In what follows, 11 point defects in crystals that contain tantalum are compared by their density of states near the Fermi level and change in volume per atom, all calculated with PBEsol in the unnamed code.

| crystal | crystal structure | defect | DOS within 0.4 eV of the Fermi level (states/eV per atom) | change in volume (%) |
|---|---|---|---|---|
| Ta2Ni | I4/mcm | Co-doped, cell of 24 atoms | 0.912 | -0.116 |
| TaNb5N6 | Cm | Mo-doped, cell of 36 atoms | 0.194 | -0.345 |
| TaCr2 | cubic Laves | Mo-doped, cell of 24 atoms | 1.056 | 1.536 |
| TaVC2 | R-3m | W-doped, cell of 28 atoms | 0.431 | -0.526 |
| TiTaNb2C4 | P4mm | W-doped, cell of 32 atoms | 0.334 | -0.577 |
| Ta2AgSb3 | P-4m2 | Hg-doped, cell of 24 atoms | 0.447 | 0.799 |
| TaSiC2 | P3m1 | Al-doped, cell of 32 atoms | 0.223 | 0.965 |
| TaNbP2 | Cm | Te-doped, cell of 36 atoms | 0.247 | 1.796 |
| Ta2Si | I4/mcm | 12.5% As | 0.600 | 0.453 |
| TaC | rock salt | As-doped, cell of 54 atoms | 0.290 | 0.077 |
| Ta2GaC | P6_3/mmc | In-doped, cell of 32 atoms | 0.357 | 1.211 |

Between W-doped TiTaNb2C4 and Te-doped TaNbP2 lies the full spread in change in volume per atom, from -0.577 % to 1.796 %. No clear connection between the change in volume per atom and the density of states near the Fermi level appears in these data.